The electron affinity, band gap and ionisation energy of 13 films that contain boron were calculated with HSE06 by means of VASP 6.6.1. The values are reported in the table below. Relaxation of the crystal structures had been carried out with PBEsol before the present calculations were made.

| crystal | crystal structure | film | electron affinity (eV) | band gap (eV) | ionisation energy (eV) |
|---|---|---|---|---|---|
| VBS4(100) | I-4 | 5.0 Å | 4.8 | 1.6 | 6.42 |
| BAs(110) | – | 12 Å, As at the surface | 4.7 | 0.9 | 5.53 |
| B7As5N2(110) | – | 12 Å, N at the surface | 4.5 | 0.6 | 5.07 |
| Al4BSb5(100) | Imm2 | 8.4 Å | 4.2 | 1.1 | 5.26 |
| Al2B2SbAs3(010) | Cm | 9.3 Å | 4.2 | 1.1 | 5.26 |
| BP(10-10) | wurtzite | 8.3 Å | 4.1 | 1.4 | 5.58 |
| B3BiSbAs(11-20) | P3m1 | 7.3 Å | 4.1 | 0.9 | 5.01 |
| GaBP2(11-20) | P3m1 | 3.5 Å | 4.1 | 2.0 | 6.05 |
| AlGa2BAs4(11-20) | P3m1 | 9.6 Å | 3.9 | 1.5 | 5.39 |
| Al2BAs3(010) | – | 11 Å, As at the surface | 3.8 | 1.2 | 5.05 |
| B2SbAs(11-20) | R3m | 3.5 Å | 3.8 | 1.9 | 5.67 |
| AlBP2(11-20) | R3m | 3.5 Å | 3.8 | 2.4 | 6.15 |
| NaBS2(110) | P2_1/c | 8.5 Å | 2.7 | 3.1 | 5.79 |

A tendency is seen for the ionisation energy to increase with the band gap: crystals with a larger band gap mostly show a higher ionisation energy. The tendency does not hold for Al2BAs3(010) and BAs(110). Here Al2BAs3(010) has the larger band gap (1.2 eV, against 0.9 eV for BAs(110)), but its ionisation energy, 5.05 eV, is lower than the 5.53 eV found for BAs(110). The mean band gap is 1.2 eV among the 7 crystals that contain arsenic and 1.9 eV among the remaining ones. At one end of the range lies NaBS2(110), with a band gap of 3.1 eV, and at the other end lies B7As5N2(110), with a band gap of 0.6 eV.